Using SIESTA and vdW-DF-cx, we obtained the work function and density of states near the Fermi level of 8 films that contain aluminium, listed in the table that follows. We used structures that had previously been relaxed with PBE.

```
crystal         crystal structure    film  work function (eV)  DOS within 0.2 eV of the Fermi level (states/eV per atom)
Ba3Al2Si2(010)               Immm  10.2 Å                 1.3                                                      0.630
TiAl2(001)               I4_1/amd  12.2 Å                 4.0                                                      0.481
Ti2AlGa(110)                 Pmmm   4.6 Å                 4.1                                                      1.596
Al4SiC2(11-20)               R-3m   5.3 Å                 4.1                                                      0.102
Al4CuIr(100)                 I422   6.1 Å                 4.2                                                      0.395
Al4RuMo(100)                 Cmmm   4.5 Å                 4.3                                                      0.925
Al2NiRu(110)               P4/mmm   4.2 Å                 4.7                                                      0.734
Al4P2S3(11-20)              P-6m2  11.3 Å                 4.8                                                      0.166
```

We find no clear relation between the density of states near the Fermi level and the work function in this table. At the top end of the density of states near the Fermi level values sits Ti2AlGa(110) with 1.596 states/eV per atom. At the bottom end is Al4SiC2(11-20) with 0.102 states/eV per atom.